For 13 crystals that contain calcium, band gaps were calculated with SCAN in GPAW 26.7.0 and are given in the table. The crystal structures had been relaxed with PBE beforehand. The mean atomic mass was derived from the formula alone.

```
crystal              band gap (eV)  mean atomic mass (u)
Ca2Ag7 (Cmcm)                0.000                    93
Ca4Cu2PbBi (R-3m)            0.000                    88
BaCaLiMgZn2 (Pm)             0.000                    57
CaMgAsBr (Pmm2)              1.411                    55
BaCaLi2Zn2 (Amm2)            0.000                    54
BaCaCl2F2 (R-3m)             3.685                    48
SrCaZr2O6 (P4/mmm)           3.878                    41
CaGa4O7 (C2/c)               3.006                    36
SrCaTi2O6 (I-42m)            2.561                    32
CaAl2 (cubic Laves)          0.000                    31
CaAl2Ga2O7 (P-1)             3.718                    29
CaF2 (fluorite)              7.674                    26
CaAl4O7 (C2/c)               4.574                    22
```

A tendency showed between mean atomic mass and band gap: as one rose, the other mostly fell. The comparison of BaCaCl2F2 with CaAl2 ran the other way. With 48 u against 31 u, BaCaCl2F2 had the higher mean atomic mass, yet its band gap of 3.685 eV was larger than the 0.000 eV of CaAl2.